Data: effective hole mass, effective electron mass and formation energy of crystals of space group P4/nmm

8 crystals of space group P4/nmm, effective hole mass, effective electron mass and formation energy. All values calculated with r2SCAN in GPAW 26.7.0.

```
crystal  hole mass (mₑ)  electron mass (mₑ)  formation energy (eV/atom)
NaAgSe             0.38               0.134                      −0.654
Pb2SeS             0.14               0.159                      −0.669
NaCuS              0.55               0.181                      −0.776
NaCdSb             0.17               0.207                      −0.425
BaCdAsF            0.43               0.255                      −2.074
RbLiS              1.14               0.347                      −1.403
ScInN2             0.50               0.354                      −1.030
BaHI               0.73               0.480                      −1.522
```

Formation energy and effective electron mass tend to move in opposite directions: where formation energy is higher, effective electron mass is mostly smaller. Compare NaCdSb and Pb2SeS: formation energy −0.425 eV/atom against −0.669 eV/atom, effective electron mass 0.207 mₑ against 0.159 mₑ. Here the higher formation energy comes with an effective electron mass that is larger. The highest formation energy belongs to NaCdSb, at −0.425 eV/atom. The lowest belongs to BaCdAsF, at −2.074 eV/atom.